**Crystals of space group Cmmm that contain fluorine and their calculated lattice parameter b and formation energy**

The table below lists 8 crystals of space group Cmmm that contain fluorine with their lattice parameter b and formation energy. All of these values come from PET-MAD-S 1.6+D3(BJ) calculations run in UPET 0.3.1.

| crystal | b (Å) | formation energy (eV/atom) |
|---|---|---|
| AlAuF4 | 7.72 | -2.61 |
| KAl2TlF8 | 7.15 | -3.49 |
| InAuF4 | 7.97 | -1.90 |
| GaAuF4 | 7.77 | -2.00 |
| AuPF4 | 8.77 | -1.33 |
| TiSnF8 | 7.92 | -3.11 |
| RbKAl2F8 | 7.15 | -3.69 |
| KAl2AgF8 | 6.99 | -3.31 |

Roughly speaking, the crystals that have the higher formation energy are also the ones with the larger lattice parameter b, though there are exceptions. Not every pair fits. For KAl2AgF8 the formation energy is -3.31 eV/atom and for RbKAl2F8 it is -3.69 eV/atom, so KAl2AgF8 is ahead there. Its lattice parameter b, however, is smaller: 6.99 Å for KAl2AgF8, 7.15 Å for RbKAl2F8. Here is a nice series: AlAuF4 -2.61 eV/atom, GaAuF4 -2.00 eV/atom, InAuF4 -1.90 eV/atom. One element moves down its group, and the formation energy grows with each step.